Films that contain phosphorus, mean nearest-neighbour distance and surface energy

For 13 films that contain phosphorus, the table gives the mean nearest-neighbour distance and surface energy as calculated with MACE-MPA-0 in MACE.

| crystal | crystal structure | film | mean nearest-neighbour distance (Å) | surface energy (J/m²) |
|---|---|---|---|---|
| B2PN(11-20) | R3m | 5.8 Å | 1.5605 | 0.392 |
| Na4HgP2(11-20) | R-3m | 9.9 Å | 2.6534 | 0.418 |
| AlGaSbP(11-20) | R3m | 4.1 Å | 2.4051 | 0.434 |
| GaInSbP(11-20) | P3m1 | 6.3 Å | 2.4702 | 0.435 |
| Ga2InSbP2(100) | I-4m2 | 8.2 Å | 2.4598 | 0.504 |
| ZnP2(100) | Pna2_1 | 18.4 Å | 2.2475 | 0.578 |
| Al2AsP(11-20) | R-3m | 12.7 Å | 2.4807 | 0.697 |
| CuP2(001) | P2_1/c | 7.0 Å | 2.1910 | 0.874 |
| Ru2P(111) | antifluorite | 9.5 Å | 2.3827 | 1.669 |
| CrP(001) | Pnma | 5.9 Å | 2.3191 | 1.943 |
| TaP(11-20) | WC type | 9.9 Å | 2.5059 | 2.015 |
| Co2P(010) | Pnma | 5.2 Å | 2.1964 | 2.056 |
| Nb2AsP(010) | Imm2 | 6.9 Å | 2.5114 | 2.137 |

No clear connection between the mean nearest-neighbour distance and the surface energy can be seen here. Compare AlGaSbP(11-20) and Ru2P(111): mean nearest-neighbour distance 2.4051 Å and 2.3827 Å, surface energy 0.434 J/m² and 1.669 J/m². The first pair is close, the second is not.